## Table of density, elastic constant C13 and elastic constant C11 for crystals of space group R-3m

This data set holds 10 crystals of space group R-3m with their density, elastic constant C13 and elastic constant C11, all calculated with EAM using LAMMPS.

| crystal | density (g/cm³) | C13 (GPa) | C11 (GPa) |
|---|---|---|---|
| AlCu2Ag | 7.4 | 64 | 136.08 |
| AlNi2Cu4Pt | 10.0 | 51 | 200.88 |
| CoCu3 | 8.9 | 76 | 233.83 |
| Fe4Co3 | 8.3 | 71 | 239.29 |
| NiCu2Pt | 13.1 | 95 | 246.27 |
| Ni4PdPt | 11.2 | 18 | 249.80 |
| AuPd4 | 13.6 | 144 | 252.39 |
| Fe2NiPt | 12.7 | 96 | 258.68 |
| FePd4 | 11.3 | 133 | 282.17 |
| Co3AgW2 | 12.9 | 161 | 342.13 |

The elastic constant C13 was highest for Co3AgW2 and lowest for Ni4PdPt, with values of 161 GPa and 18 GPa. In most pairs of crystals, the one with the higher elastic constant C13 also had the higher elastic constant C11.

Not every pair followed it. CoCu3 had a higher elastic constant C13 than Ni4PdPt (76 GPa against 18 GPa), but an elastic constant C11 of 233.83 GPa, which was lower than the 249.80 GPa of Ni4PdPt. Averaged over the 4 crystals that contain nickel, the elastic constant C13 was 65 GPa. For the remaining crystals the mean was 108 GPa.